Results for crystals that contain tantalum: transverse speed of sound, formation energy, Poisson's ratio and shear modulus

Below are transverse speed of sound, formation energy, Poisson's ratio and shear modulus for 14 crystals that contain tantalum. All numbers come from our own PET-OMat-S calculations in UPET.

| crystal | structure | transverse speed of sound (km/s) | formation energy (eV/atom) | Poisson's ratio | shear modulus (GPa) |
|---|---|---|---|---|---|
| TaNb | P4/nmm | 1.104 | 0.00 | 0.458 | 15.2 |
| TaNb | CsCl type | 1.209 | 0.00 | 0.450 | 18.2 |
| ZrTiTa2Si4 | Pmmm | 2.489 | -0.36 | 0.354 | 48.8 |
| TiTaSi2 | Pmm2 | 2.490 | -0.38 | 0.329 | 47.6 |
| Ta3W4Mo | Pm | 2.363 | 0.07 | 0.328 | 92.8 |
| ZrTa3Si3Ge | Pm | 2.741 | -0.45 | 0.303 | 75.7 |
| TiTa2CN2 | P-3m1 | 3.307 | -1.13 | 0.303 | 128.6 |
| TaV2Mn3Sn2 | Amm2 | 2.475 | 0.03 | 0.262 | 56.0 |
| Ta2NbC3 | Immm | 3.802 | -0.60 | 0.262 | 173.8 |
| TaNbN2 | P-3m1 | 4.029 | -0.95 | 0.254 | 184.7 |
| TaNbGa6 | P4/mmm | 2.947 | -0.23 | 0.243 | 77.7 |
| TaNbVC3 | C2/m | 4.383 | -0.52 | 0.241 | 181.2 |
| TaW2MoP4 | Amm2 | 3.540 | -0.60 | 0.240 | 134.1 |
| TaNbVN3 | P-6m2 | 4.630 | -1.14 | 0.229 | 211.8 |

TaNbVN3 has the highest shear modulus in the table, at 211.8 GPa, and TaNb (P4/nmm) the lowest, at 15.2 GPa. The table shows the transverse speed of sound mostly following the shear modulus: higher shear modulus, higher transverse speed of sound. Compare Ta3W4Mo with TiTaSi2: the shear modulus of Ta3W4Mo is higher (92.8 GPa against 47.6 GPa), and still its transverse speed of sound is lower, at 2.363 km/s against 2.490 km/s. Averaged over the 3 crystals that contain nitrogen, the shear modulus is 175.0 GPa, against 83.7 GPa for the rest.

Whether each of these crystals can actually be made does not follow from the calculations, and some are known only on paper.